## Calculated net spin moment per atom and density of states near the Fermi level for films with (001) faces

None of the values in this table are measured. The net spin moment per atom and density of states near the Fermi level of these 14 films with (001) faces come from WC calculations carried out in FLEUR. The crystal structures were relaxed beforehand with a different method, PBEsol.

```
crystal         crystal structure                     film  net moment per atom (μB)  DOS within 0.2 eV of the Fermi level (states/eV per atom)
Al3Fe2(001)                I4/mmm                   21.4 Å                     0.000                                                      0.858
TiAu2(001)                 I4/mmm                    8.5 Å                     0.060                                                      1.114
Ni2Au5Pd3(001)                  –  12 Å, Ni at the surface                     0.149                                                      1.120
MgNiO2(001)                     –   8 Å, Ni at the surface                     0.432                                                      0.268
Ni(001)                       fcc                    8.7 Å                     0.658                                                      1.663
Co4Rh3Ru2(001)                  –  12 Å, Ru at the surface                     0.806                                                      1.478
MgFeNiO3(001)                   –  13 Å, Ni at the surface                     0.945                                                      0.519
Co3Ni2(001)                  C2/m                   11.6 Å                     1.273                                                      1.182
Co2Rh(001)                      –  12 Å, Co at the surface                     1.317                                                      1.476
Co(001)                       fcc                   19.0 Å                     1.661                                                      1.152
MnFe2Ni3(001)                P2/m                    6.1 Å                     1.697                                                      1.190
MnO(001)                rock salt                   17.4 Å                     2.283                                                      0.483
Fe(001)                       fcc                    3.6 Å                     2.629                                                      0.883
GdP(001)                        –   8 Å, Gd at the surface                     3.496                                                      0.089
```

For this set of crystals, density of states near the Fermi level and net spin moment per atom appear to be unrelated. The net spin moment per atom runs from 0.000 μB for Al3Fe2(001) up to 3.496 μB for GdP(001).